In what follows, 17 crystals of space group I4/mmm are compared by their longitudinal speed of sound, bulk modulus and Young's modulus, all calculated with MACE-MPA-0 in MACE.

```
crystal        longitudinal speed of sound (km/s)  bulk modulus (GPa)  Young's modulus (GPa)
Ba2TiTe4                                      3.2                36.2                     41
Ba2HfTe4                                      3.3                39.5                     46
InNiSn                                        3.5                69.4                     62
LiPt8                                         4.0               219.1                    190
La2P                                          4.2                63.6                     88
Cu2Ir                                         4.2               173.2                    143
Ba3Ru2O7                                      5.1               111.7                    123
HfW2N3                                        5.6               333.3                    254
Co8Pt                                         5.8               209.1                    282
Ta2NbCo12W                                    5.9               238.7                    318
Mn3GaCo4                                      6.2               181.7                    255
Al8Co4Ni2PtRh                                 6.4               188.0                    226
Fe3Co2                                        6.6               213.0                    273
V7Fe                                          6.8               219.0                    178
HfTa2C3                                       6.9               343.3                    566
NbAl5Ni2                                      7.3               149.7                    231
Co3Ni2Si10                                    7.6               190.6                    181
```

Crystals with a higher bulk modulus mostly have a higher Young's modulus as well. An exception appears with V7Fe and Mn3GaCo4. Although V7Fe has the higher bulk modulus (219.0 GPa against 181.7 GPa), its Young's modulus of 178 GPa is lower than the 255 GPa of Mn3GaCo4.